**Results for crystals that contain oxygen: density, longitudinal speed of sound and Poisson's ratio**

This table gives the density, longitudinal speed of sound and Poisson's ratio of 11 crystals that contain oxygen. All values were calculated with MACE-MPA-0+D3(BJ) using MACE.

```
crystal,density (g/cm³),longitudinal speed of sound (km/s),Poisson's ratio
Lu3GaO6 (R3),9.239,5.263,0.312
GdGa3O6 (Cm),6.242,5.434,0.350
Ba3Hf2SnO9 (P-3m1),7.869,5.987,0.245
YNbO4 (P2_1),5.564,6.335,0.281
ZrSiGePbO8 (I-4),6.750,6.378,0.334
AlInO3 (R-3c),6.280,6.481,0.365
Y2SiGeO7 (Cm),4.293,6.725,0.329
Sc4ZrHfO10 (Amm2),4.641,7.338,0.321
Mg6TeSeO12 (R-3),4.203,7.537,0.275
Sc3Zn2GaO8 (R-3m),4.698,7.555,0.318
ScAlO3 (R3c),4.068,8.916,0.259
```

I obtain the highest density for Lu3GaO6, with 9.239 g/cm³, and the lowest for ScAlO3, with 4.068 g/cm³. There is a general tendency for the density to be lower when the longitudinal speed of sound is higher.

The tendency does not hold for ZrSiGePbO8 and GdGa3O6. The longitudinal speed of sound of ZrSiGePbO8 is higher (6.378 km/s, against 5.434 km/s for GdGa3O6). Its density is higher (6.750 g/cm³, against 6.242 g/cm³). Averaged over the 3 crystals that contain scandium, the density is 4.469 g/cm³. For the remaining crystals, the mean is 6.305 g/cm³.